**Calculated substitution energy, change in volume per atom and distance to the site's neighbours of hydrogen-doped crystals**

The following table gives calculated values for the substitution energy, change in volume per atom and distance to the site's neighbours of 11 hydrogen-doped crystals. The calculations were carried out in the unnamed code with PBE.

| crystal | crystal structure | defect | substitution energy (eV) | change in volume (%) | mean distance to neighbours (Å) |
|---|---|---|---|---|---|
| Ga2O3 | Ia-3 | H-doped, cell of 40 atoms | 4.7 | 1.6 | 2.14 |
| Al2O3 | R-3c | H-doped, cell of 40 atoms | 7.9 | 1.0 | 1.99 |
| Sr2ZrHfO6 | I4/m | H-doped, cell of 30 atoms | 6.0 | 0.4 | 2.16 |
| In2CO | P3m1 | H-doped, cell of 36 atoms | 3.7 | 0.4 | 2.40 |
| BaTiO3 | Cmm2 | H-doped, +2.4% biaxial strain in the (110) plane, cell of 30 atoms | 4.2 | 0.3 | 2.19 |
| YTaO4 | P2_1 | H-doped, cell of 24 atoms | 5.0 | 0.2 | 2.12 |
| MnO2 | P4_2nm | H-doped, cell of 36 atoms | 2.6 | 0.1 | 1.93 |
| TiO2 | C222_1 | H-doped, cell of 36 atoms | 5.3 | 0.0 | 1.82 |
| LiF | rock salt | H-doped, cell of 54 atoms | 5.2 | 0.0 | 2.04 |
| Cs3AlF6 | Fm-3m | H-doped, cell of 40 atoms | 4.9 | -0.1 | 1.74 |
| CuO | P4_2/mmc | H-doped, cell of 32 atoms | 1.9 | -1.3 | 1.82 |

Of the crystals in the table, H-doped In2CO has the largest distance to the site's neighbours, 2.40 Å, and H-doped Cs3AlF6 has the smallest, 1.74 Å. When we compare distance to the site's neighbours and change in volume per atom, we find that the two tend to rise together: a larger distance to the site's neighbours mostly goes with a larger change in volume per atom. The trend does not hold for H-doped BaTiO3 and H-doped Al2O3. Although the distance to the site's neighbours of H-doped BaTiO3 is larger (2.19 Å compared with 1.99 Å), its change in volume per atom of 0.3 % is smaller than the 1.0 % of H-doped Al2O3. A further exception concerns H-doped In2CO and H-doped Ga2O3: H-doped In2CO has the larger distance to the site's neighbours (2.40 Å against 2.14 Å), yet its change in volume per atom is smaller than that of H-doped Ga2O3 (0.4 % against 1.6 %). A similar distance to the site's neighbours does not imply a similar change in volume per atom, as H-doped Ga2O3 (2.14 Å, 1.6 %) and H-doped Sr2ZrHfO6 (2.16 Å, 0.4 %) show. In what follows, the defects carry no charge. Their energies assume that atoms are exchanged with the pure elements.